**Crystals of four elements: calculated minimum direct gap and effective hole mass**

The table lists the minimum direct gap and effective hole mass of 11 crystals of four elements, calculated with PBE in CP2K 2026.2. Structure relaxation had been done separately with PBEsol. The mean atomic mass is fixed by the formula of each crystal.

| crystal | minimum direct gap (eV) | mean atomic mass (u) | hole mass (mₑ) |
|---|---|---|---|
| Cs2SnPbI6 (P4/m) | 0.74 | 135.31 | 0.11 |
| Hf2SiPbO8 (P3m1) | 1.50 | 60.02 | 3.96 |
| ZrPbBi2O6 (Pmm2) | 1.13 | 81.24 | 1.13 |
| CaScTlN2 (R3m) | 2.01 | 63.49 | 1.92 |
| YSc3Ga2N6 (Cm) | 2.01 | 37.27 | 0.88 |
| AlGa7As5P3 (Pm) | 0.99 | 61.41 | 0.15 |
| YScAlN3 (Cm) | 0.68 | 33.81 | 0.42 |
| Ba2YNbO6 (Fm-3m) | 3.01 | 55.25 | 1.31 |
| GePbTeS (R3m) | 0.40 | 109.87 | 0.11 |
| Cs2Pb2Br3Cl3 (Pmmm) | 1.45 | 102.63 | 0.14 |
| Sr2HfTiO6 (Amm2) | 3.10 | 49.76 | 1.33 |

Of all entries, Sr2HfTiO6 has the largest minimum direct gap (3.10 eV) and GePbTeS the smallest minimum direct gap (0.40 eV). As a tendency, the effective hole mass increases with the minimum direct gap.

Compared with Hf2SiPbO8, Ba2YNbO6 goes against the tendency. Its minimum direct gap is larger (3.01 eV against 1.50 eV), but its effective hole mass is smaller (1.31 mₑ against 3.96 mₑ). For the 4 crystals that contain oxygen, the mean minimum direct gap is 2.19 eV, against 1.18 eV for the rest.